### Computed shear modulus and volume per atom of crystals that contain tellurium

This table collects calculated shear modulus and volume per atom for 14 crystals that contain tellurium. The method throughout is PBEsol, and the program is VASP.

| crystal | structure | shear modulus (GPa) | volume per atom (Å³) |
|---|---|---|---|
| FeTe2 | Pa-3 | 90 | 19.65 |
| Zn4TeSeS2 | P-42m | 29 | 22.07 |
| LuTeF | R-3m | 28 | 22.55 |
| Zn3SnTe4 | Pm-3m | 30 | 24.81 |
| NaAuTe | P6_3/mmc | 14 | 26.06 |
| Hg6TeS5 | P31m | 15 | 26.89 |
| Mg2TeS | I-42d | 14 | 27.39 |
| NbTe4 | P4/mcc | 21 | 28.57 |
| GaCuHg2Te4 | I-4 | 19 | 30.41 |
| Al2PbTe4 | I422 | 16 | 30.97 |
| SrAl2Te4 | I422 | 17 | 32.01 |
| AlCdAgHgTe4 | I-4 | 16 | 32.09 |
| Cd6Te5Se | Cm | 14 | 33.19 |
| Mg2HgTe3 | P3m1 | 12 | 33.80 |

Broadly, the volume per atom moves against the shear modulus: a higher shear modulus mostly goes with a smaller volume per atom. One exception is SrAl2Te4. Its shear modulus is higher than that of NaAuTe (17 GPa against 14 GPa), yet its volume per atom is larger (32.01 Å³ against 26.06 Å³).